Shear modulus, elastic constant C12 and elastic constant C13 of crystals that contain platinum

The table lists the shear modulus, elastic constant C12 and elastic constant C13 of 11 crystals that contain platinum, calculated with PBEsol in the unnamed plane-wave code.

| crystal | shear modulus (GPa) | C12 (GPa) | C13 (GPa) |
|---|---|---|---|
| Pt3Ru3W2 (P-6m2) | 159 | 240.00 | 212.16 |
| Ti2PtSi2 (P4/mbm) | 105 | 131.88 | 125.60 |
| PtRhMo2 (P4mm) | 103 | 106.00 | 219.03 |
| NbPt8 (I4/mmm) | 99 | 192.24 | 237.81 |
| Al2PtIr (P4/mmm) | 92 | 108.89 | 182.29 |
| AlCuPt2 (P3m1) | 77 | 154.59 | 132.08 |
| TiPtRuSi2 (I-4m2) | 70 | 160.14 | 132.53 |
| Hf2InPt2Sb (I-42d) | 66 | 112.80 | 112.73 |
| TiAl2Pt (P4/mmm) | 63 | 106.02 | 134.77 |
| AlCuPt (P3m1) | 60 | 127.99 | 125.22 |
| Al2Pt (I4/mmm) | 45 | 171.25 | 91.65 |

Crystals with a higher elastic constant C13 mostly have a higher shear modulus as well. Compare Al2PtIr and Ti2PtSi2: the elastic constant C13 of Al2PtIr is higher (182.29 GPa against 125.60 GPa), but its shear modulus is lower (92 GPa against 105 GPa).

Mean shear modulus: 67 GPa for the 5 crystals that contain aluminium, 100 GPa for the others. At 159 GPa, the shear modulus of Pt3Ru3W2 is the highest in the table. At 45 GPa, that of Al2Pt is the lowest.